For 6 crystals that contain aluminium, the electronic permittivity, static permittivity, volume per atom and maximum zone-centre phonon frequency without LO shift were calculated with r2SCAN+D3(BJ)-ATM in the unnamed code. The results are given below.

```
crystal             electronic relative permittivity  static relative permittivity  volume per atom (Å³)  max. phonon at Γ, no LO shift (cm⁻¹)
LaAlO3 (R-3c)                                    4.4                         26.15                 10.83                                 775.0
AlN (rock salt)                                  4.7                         17.37                  8.17                                 476.0
AlAgO2 (P6_3/mmc)                                5.3                         10.03                 10.93                                 813.0
AlAgSe2 (P6_3/mmc)                               7.1                          9.93                 22.84                                 397.9
AlP (zinc blende)                                7.3                          9.44                 20.35                                 444.5
AlAgS2 (P6_3/mmc)                                6.4                          9.39                 19.40                                 500.4
```

Of the crystals in the table, AlAgSe2 has the largest volume per atom, at 22.84 Å³, and AlN has the smallest volume per atom, at 8.17 Å³. The volume per atom mostly increases along with the electronic permittivity, with some exceptions. AlN is an exception to this: its electronic permittivity is higher than that of LaAlO3 (4.7 against 4.4), yet its volume per atom is smaller (8.17 Å³ against 10.83 Å³). For AlAgO2 10.93 Å³, AlAgS2 19.40 Å³, AlAgSe2 22.84 Å³, where only one element changes down a group, each step gives a larger value of volume per atom.